We calculated the lattice parameter a and shear modulus of 11 crystals with the fluorite structure with PET-OMat-S, running the calculations in UPET. The table gathers the results.

```
crystal	a (Å)	shear modulus (GPa)
ZrS2	6.26	26.7
NiSi2	5.43	39.3
CoGe2	5.65	44.8
CuSn2	6.50	16.3
MnAl2	5.91	42.1
TiO2	4.84	73.3
VH2	4.21	75.4
HfO2	5.07	116.3
PtSn2	6.55	4.8
CeO2	5.46	70.9
RuSi2	5.68	43.7
```

Of all the crystals listed, HfO2 has the highest shear modulus and PtSn2 the lowest shear modulus, with 116.3 GPa and 4.8 GPa. In this table, lattice parameter a and shear modulus tend to pull against each other, with a larger lattice parameter a in most cases pairing with a lower shear modulus. CoGe2 and NiSi2 run against this tendency. CoGe2 has the larger lattice parameter a of the two (5.65 Å and 5.43 Å), while its shear modulus is higher (44.8 GPa and 39.3 GPa). Averaged over the 3 crystals that contain oxygen, the shear modulus is 86.8 GPa, compared with 36.6 GPa for the remaining crystals.